For 10 crystals of space group P-3m1 that contain silicon, the density, volume per atom and band gap were calculated with r2SCAN using VASP and are given below. The mean atomic mass is not a result of the calculations but follows from the chemical formula.

```
crystal,mean atomic mass (u),density (g/cm³),volume per atom (Å³),band gap (eV)
Fe3Co4Ni2Si3,50.41,7.6,11.015,0.0
Si2Sn,58.29,4.0,24.330,0.0
AlCo2Si2,40.20,5.6,12.024,0.0
RuMo2Si6,51.28,5.6,15.309,0.0
Ta4V6GaSi,93.94,10.6,14.759,0.0
Rb2PtSi2,84.44,3.4,40.767,0.2
SiC2,17.37,3.2,9.135,0.5
TiSiO4,23.32,1.9,20.168,3.7
ZrSiO4,30.55,2.3,22.442,4.3
HfSiO4,45.10,3.4,22.141,4.4
```

Crystals with a higher density tend to have a smaller band gap. An exception is formed by HfSiO4 and TiSiO4: HfSiO4 has the higher density (3.4 g/cm³ against 1.9 g/cm³), yet its band gap is larger (4.4 eV against 3.7 eV). The mean band gap is 4.1 eV among the 3 crystals that contain oxygen and 0.1 eV among the others. In the series TiSiO4 3.7 eV, ZrSiO4 4.3 eV, HfSiO4 4.4 eV, one element is replaced by the next one down its group, and the band gap rises at each step.